### Band gaps of crystals of space group C2/m

The following band gaps values were obtained from GPAW calculations with HSE06@PBE. The set comprised 10 crystals of space group C2/m. The structures were not relaxed in these runs. They had been relaxed earlier with PBE+D3(BJ). The mean atomic mass was not a result of the calculations. It followed from the chemical formula.

```
crystal	band gap (eV)	mean atomic mass (u)
CaMgH4O4	5.91	13
ZnPS3	3.17	39
Ga4GeS8	1.33	47
ZrHfO4	6.09	56
Zr2HfS6	1.64	61
NbSe2Br2	1.23	82
InBr3	3.48	89
As2Te3	0.49	107
WTeS	1.10	114
HfPt2Se6	0.55	116
```

In most cases, the crystals with the larger band gap showed the lower mean atomic mass. The trend did not hold for InBr3 compared with Ga4GeS8. Although InBr3 had the larger band gap (3.48 eV versus 1.33 eV), its mean atomic mass (89 u) was higher than that of Ga4GeS8 (47 u). Of all entries, ZrHfO4 had the largest band gap (6.09 eV) and As2Te3 the smallest (0.49 eV).